We worked through 8 crystals of space group Pm in VASP 6.6.1, computing the mean nearest-neighbour distance, effective electron mass and formation energy of each with PBEsol, and the results went into the table below.

\begin{tabular}{lrrr}
\hline
crystal & mean nearest-neighbour distance (Å) & electron mass (mₑ) & formation energy (eV/atom) \\
\hline
ScAlIn4N6 & 2.2102 & 0.1 & -0.388 \\
AlIn3O6 & 2.0217 & 0.2 & -1.813 \\
Cs4Pb4Br11Cl & 3.0784 & 0.7 & -1.437 \\
ScInN2 & 2.2521 & 0.4 & -0.942 \\
MgZn5Se3S3 & 2.3682 & 0.1 & -0.807 \\
TiSi2SnO8 & 1.8452 & 1.1 & -2.542 \\
Al5Ga3In2N10 & 2.0861 & 0.3 & -0.643 \\
HfSi2GeO8 & 1.8377 & 0.6 & -2.657 \\
\hline
\end{tabular}

The highest formation energy in the table belonged to ScAlIn4N6 (−0.388 eV/atom), and the lowest formation energy belonged to HfSi2GeO8 (−2.657 eV/atom). On the whole, effective electron mass and formation energy pulled in opposite directions here. Where the effective electron mass was larger, the formation energy was mostly lower. Take ScInN2 and AlIn3O6. ScInN2 had a larger effective electron mass (0.4 mₑ vs. 0.2 mₑ) but a higher formation energy (−0.942 eV/atom vs. −1.813 eV/atom), which went against the trend. Among the 3 crystals that contain oxygen, the average formation energy was −2.337 eV/atom, against −0.843 eV/atom among all the others.